Calculated minimum optical phonon frequency and elastic constant C33 of crystals of space group P3m1

Below are 7 crystals of space group P3m1. Their minimum optical phonon frequency and elastic constant C33 were calculated with PBEsol. The program was VASP.

```
crystal      min. optical phonon at Γ (cm⁻¹)  C33 (GPa)
NaSbTe2                                 37.6         24
Ba2SbI                                  44.3         38
BaTiTe3                                 62.3         56
MgBeHg2Te4                              18.1         85
MgZn3Te2Se2                             31.0        100
Zn2CdHgSe4                              20.8        107
Al2BAs3                                 61.4        193
```

Sort the crystals by elastic constant C33. The minimum optical phonon frequency then follows no clear trend. The minimum optical phonon frequency ranges from 18.1 cm⁻¹ for MgBeHg2Te4 to 62.3 cm⁻¹ for BaTiTe3.